## Crystals of four elements, computed formation energy and net spin moment per atom

Calculated values of formation energy and net spin moment per atom for 6 crystals of four elements follow. Method: r2SCAN+D3(BJ). Program: GPAW. The mean atomic mass is not a calculated result. It follows from the formula.

```
crystal     structure  formation energy (eV/atom)  net moment per atom (μB)  mean atomic mass (u)
V2WSe4S2         P3m1                     -0.8756                     0.221                    74
VPt2Te3Se3       P3m1                     -0.4904                     0.177                   118
VSnSe2S2         P3m1                     -0.6757                     0.170                    65
Hf2VTe2S4        C2/m                     -1.2944                     0.169                    88
VSnSe2S2           Pm                     -0.6681                     0.168                    65
Zr2TiVS8        P-3m1                     -1.5652                     0.083                    45
```

Of all entries, V2WSe4S2 shows the largest net spin moment per atom (0.221 μB) and Zr2TiVS8 the smallest net spin moment per atom (0.083 μB). In most cases, the net spin moment per atom is larger where the mean atomic mass is higher. VPt2Te3Se3 has a higher mean atomic mass than V2WSe4S2 (118 u against 74 u). Its net spin moment per atom is nevertheless smaller: 0.177 μB against 0.221 μB.